The table below lists the work function and density of states near the Fermi level of 8 sheets that contain selenium. All values were calculated with r2SCAN in VASP 6.6.1. A separate relaxation with r2SCAN+D3(BJ) supplied the crystal structures.

```
crystal                     form  work function (eV)  DOS within 0.2 eV of the Fermi level (states/eV per atom)
ZrHfTe2Se2          single layer                5.00                                                        0.1
TaMoSe2S2               2 layers                5.63                                                        0.5
NbWSe4                  2 layers                5.54                                                        0.5
TiSeS               single layer                5.53                                                        0.2
TiSe2       parallel, Se over Ti                5.45                                                        0.2
NbSe2               single layer                5.70                                                        0.9
V2Se                    3 layers                4.08                                                        0.8
TiSnSe3S            single layer                5.99                                                        0.2
```

The work function does not follow the density of states near the Fermi level in any evident way. Averaged over the 3 crystals that contain sulfur, the work function is 5.72 eV. For the remaining crystals the mean is 5.15 eV. The work function is largest for TiSnSe3S (5.99 eV). It is smallest for V2Se (4.08 eV).